We ran PBEsol calculations in the unnamed code for 7 films that contain silicon. The table shows the resulting density of states near the Fermi level and surface energy.

```
crystal        crystal structure   film  DOS within 0.2 eV of the Fermi level (states/eV per atom)  surface energy (J/m²)
ZrTiSi2(100)              Pmn2_1  3.7 Å                                                       0.73                  2.138
ZrNi2Si2(100)             I4/mmm  7.5 Å                                                       0.87                  2.531
W2SiGe(11-20)              P-6m2  7.8 Å                                                       0.71                  2.523
Co2Si(100)                  Pnma  7.2 Å                                                       1.14                  2.745
TiSiGe(110)                 Fdd2  6.4 Å                                                       0.66                  1.855
W3Si4Ge2(010)               C2/m  6.9 Å                                                       0.68                  2.309
Ni3Si(311)            Cu3Au type  7.3 Å                                                       0.94                  2.669
```

Co2Si(100) has the highest surface energy, at 2.745 J/m². TiSiGe(110) has the lowest surface energy, at 1.855 J/m². The surface energy and the density of states near the Fermi level mostly go together: a higher surface energy usually means a higher density of states near the Fermi level. The trend fails for W2SiGe(11-20) and ZrTiSi2(100). W2SiGe(11-20) has the higher surface energy of the two, 2.523 J/m² against 2.138 J/m². Still, its density of states near the Fermi level is lower, at 0.71 states/eV per atom against 0.73 states/eV per atom. The mean surface energy is 2.229 J/m² for the 3 crystals that contain germanium and 2.521 J/m² for the rest.